Results for point defects in crystals that contain copper: change in volume per atom and distance to the site's neighbours

This table holds calculated change in volume per atom and distance to the site's neighbours for 10 point defects in crystals that contain copper. The calculations were done in UPET at the PET-OMat-S level.

\begin{tabular}{lrrrr}
\hline
crystal & crystal structure & defect & change in volume (\%) & mean distance to neighbours (Å) \\
\hline
Cu2Sb & P4/nmm & Au-doped, cell of 24 atoms & 2.08 & 2.802 \\
Cu2O & Pn-3m & 6.25\% Mg & 1.38 & 1.930 \\
Al2Cu & antifluorite & Au-doped, cell of 24 atoms & 2.07 & 2.606 \\
AlCuPt2 & P4/mmm & 25\% Si & -0.40 & 2.708 \\
Cu2AuSn3 & Cm & 16.7\% Pb & 1.40 & 2.864 \\
ZrCuSiAs & P4/nmm & P-doped, cell of 32 atoms & -0.82 & 2.584 \\
Ni2Cu3 & R-3m & 7.14\% Pt & 1.51 & 2.570 \\
Ti3AlCu6 & Amm2 & 8.33\% Co & -0.95 & 2.787 \\
Cu3SbS4 & I-42m & Cd-doped, cell of 32 atoms & 2.81 & 2.542 \\
Cu2ZnSnSe4 & I-4 & 12.5\% Ir & -1.04 & 2.414 \\
\hline
\end{tabular}

The largest change in volume per atom in the table belongs to Cd-doped Cu3SbS4, at 2.81 %. The smallest belongs to Cu2ZnSnSe4 with 12.5% Ir, at -1.04 %. Sorting the crystals by distance to the site's neighbours does not bring the change in volume per atom into any recognisable order.